# The bulk modulus and lattice parameter a of crystals of space group I-4

For 14 crystals of space group I-4, the bulk modulus and lattice parameter a come from calculations with LDA in SIESTA. The table collects them.

```
crystal	bulk modulus (GPa)	a (Å)
Ca2WMoO8	101	5.1442
Na2SbPN4	96	5.2549
SrMo2PbO8	86	5.3573
Al2CuAgS4	88	5.3928
Zn2SiSnP4	89	5.4541
BaSrW2O8	78	5.4554
ZnAlCdAgS4	79	5.5862
Zn2GeSnAs4	66	5.7407
Mg2SiGeAs4	61	5.9257
NaGa2AgSe4	52	6.1296
NaAl2AgSe4	51	6.1451
LiAl2AgTe4	42	6.2504
GaInAg2Te4	56	6.2869
AlCdAgHgTe4	52	6.3508
```

In general, a larger lattice parameter a goes with a lower bulk modulus. An exception to the trend: Zn2SiSnP4 has a larger lattice parameter a than SrMo2PbO8 (5.4541 Å against 5.3573 Å), but a higher bulk modulus (89 GPa against 86 GPa).

Some of these crystals exist only on paper. The calculations do not show whether all of them can be made.